## Band gap and formation energy for a set of crystals that contain scandium

Calculations with PBEsol, performed in Quantum ESPRESSO 7.5, provide the band gap and formation energy of the 12 crystals that contain scandium gathered in the following table.

```json
[
  {"crystal": "Sc3Al3B2N8 (Pm)", "band gap (eV)": 1.9, "formation energy (eV/atom)": -1.25},
  {"crystal": "Sc3In5N8 (P222)", "band gap (eV)": 1.1, "formation energy (eV/atom)": -0.66},
  {"crystal": "Sc3GaInN5 (Cm)", "band gap (eV)": 1.0, "formation energy (eV/atom)": -1.22},
  {"crystal": "Sc4Al3N7 (Cm)", "band gap (eV)": 0.6, "formation energy (eV/atom)": -1.68},
  {"crystal": "Sc4AlGaN6 (Cmmm)", "band gap (eV)": 0.3, "formation energy (eV/atom)": -1.58},
  {"crystal": "Sc5GaAs6 (P4/mmm)", "band gap (eV)": 0.0, "formation energy (eV/atom)": -1.14},
  {"crystal": "ScZnAuO4 (R3m)", "band gap (eV)": 0.0, "formation energy (eV/atom)": -1.55},
  {"crystal": "ScInSeS2 (P2/m)", "band gap (eV)": 0.0, "formation energy (eV/atom)": -1.01},
  {"crystal": "Sc2GaBN4 (Imm2)", "band gap (eV)": 0.0, "formation energy (eV/atom)": -0.71},
  {"crystal": "LiScI2N2 (P2_1/c)", "band gap (eV)": 0.0, "formation energy (eV/atom)": -0.87},
  {"crystal": "Y2Sc5N7 (Immm)", "band gap (eV)": 0.0, "formation energy (eV/atom)": -1.99},
  {"crystal": "Sc2Nb2CuAu (Cm)", "band gap (eV)": 0.0, "formation energy (eV/atom)": -0.13}
]
```

The formation energy does not follow the band gap in any recognizable way across these crystals. At one end of the range stands Sc2Nb2CuAu, with a formation energy of -0.13 eV/atom, and at the other Y2Sc5N7, with -1.99 eV/atom.